Calculated band gap and volume per atom for crystals that contain selenium

For 9 crystals that contain selenium, we calculated the band gap and volume per atom with PBE, using SIESTA 5.4.2. The results are collected in the table that follows. The mean atomic mass in the table is not a result of the calculations. It follows directly from the chemical formula.

| crystal | band gap (eV) | volume per atom (Å³) | mean atomic mass (u) |
|---|---|---|---|
| Rb3NbSe4 (I-42m) | 2.0 | 46.4 | 83.1 |
| K2Se (antifluorite) | 2.2 | 38.0 | 52.4 |
| TaVSe5 (Cmmm) | 0.0 | 37.9 | 89.5 |
| Mg5Te4Se (I-4) | 2.3 | 33.5 | 71.1 |
| BaZnTeSe (R3m) | 1.1 | 30.1 | 102.3 |
| BaCaSeO (P4/mmm) | 1.6 | 25.7 | 68.1 |
| CrSe (wurtzite) | 0.0 | 24.9 | 65.5 |
| Ti4TeSe3 (P-6m2) | 0.0 | 18.6 | 69.5 |
| Pd4Se (P-42_1c) | 0.0 | 16.4 | 100.9 |

Crystals with a larger volume per atom tend to have a larger band gap as well. The tendency does not hold everywhere. Compared with BaCaSeO, TaVSe5 has a larger volume per atom (37.9 Å³ against 25.7 Å³) but a smaller band gap (0.0 eV against 1.6 eV). K2Se and TaVSe5 are a near match in volume per atom (38.0 Å³ and 37.9 Å³) but not in band gap, which is 2.2 eV for K2Se and 0.0 eV for TaVSe5.